Bulk modulus, maximum zone-centre phonon frequency without LO shift and density of crystals that contain antimony

This table holds the calculated bulk modulus, maximum zone-centre phonon frequency without LO shift and density of 9 crystals that contain antimony. The calculations were done in CP2K at the LDA level.

```
crystal            bulk modulus (GPa)  max. phonon at Γ, no LO shift (cm⁻¹)  density (g/cm³)
Ca2AlSb (Amm2)                  44.71                                   259            3.547
Al2GaSb2As (Imm2)               60.89                                   354            4.680
Al2GaSb2As (Cm)                 61.50                                   347            4.691
ScSbO4 (I4_1/amd)              160.68                                   812            5.069
Zn2SbI (P3m1)                   34.91                                   225            5.321
In3SbAsP (P3m1)                 56.67                                   309            5.526
GaSb (wurtzite)                 55.74                                   230            5.728
Ga2InSb3 (I-4m2)                52.13                                   215            5.766
Bi3Sb (Pm)                      40.97                                   126            9.399
```

The highest maximum zone-centre phonon frequency without LO shift in the table belongs to ScSbO4, with 812 cm⁻¹, and the lowest to Bi3Sb, with 126 cm⁻¹. Crystals with a higher maximum zone-centre phonon frequency without LO shift mostly have a higher bulk modulus as well. This does not hold for Ca2AlSb and GaSb. The maximum zone-centre phonon frequency without LO shift of Ca2AlSb is higher (259 cm⁻¹ against 230 cm⁻¹), but its bulk modulus of 44.71 GPa is lower than the 55.74 GPa of GaSb.